Silicon vacancies: maximum shift of a host atom and outward shift of the neighbours

The calculations cover 11 silicon vacancies. They were run with PBE in VASP 6.6.1. The table collects the resulting maximum shift of a host atom and outward shift of the neighbours.

| crystal | crystal structure | defect | max. shift of a host atom (Å) | mean outward shift of neighbours (Å) |
|---|---|---|---|---|
| SiC | R3m | Si vacancy (site 5 of 5), cell of 39 atoms | 0.32 | 0.26 |
| MgSiO3 | C2/m | Si vacancy, cell of 29 atoms | 0.61 | 0.24 |
| VInSi2O8 | I-4m2 | Si vacancy (site 1 of 2), cell of 35 atoms | 0.70 | 0.24 |
| HfSi2SnO8 | I-4m2 | Si vacancy (site 2 of 2), cell of 35 atoms | 0.49 | 0.18 |
| Si2GeC | P3m1 | Si vacancy (next to 3 C), cell of 31 atoms | 1.96 | 0.07 |
| TiSi | Pnma | Si vacancy, cell of 31 atoms | 0.13 | -0.02 |
| CoIrSi2 | P2_1 | Si vacancy (next to 3 Co, 4 Ir and 6 Si), cell of 31 atoms | 0.24 | -0.04 |
| Si2C | Imm2 | Si vacancy (next to 4 Si), cell of 29 atoms | 0.39 | -0.18 |
| Si | C2/m | Si vacancy (site 3 of 4), cell of 47 atoms | 0.40 | -0.27 |
| ScTaSi2O8 | I-4m2 | Si vacancy (site 1 of 2), cell of 35 atoms | 0.61 | -0.28 |
| Si3Ge2O10 | Imm2 | Si vacancy (site 1 of 2), cell of 29 atoms | 0.92 | -0.31 |

The outward shift of the neighbours does not follow the maximum shift of a host atom in any clear way. Neither rises nor falls with the other.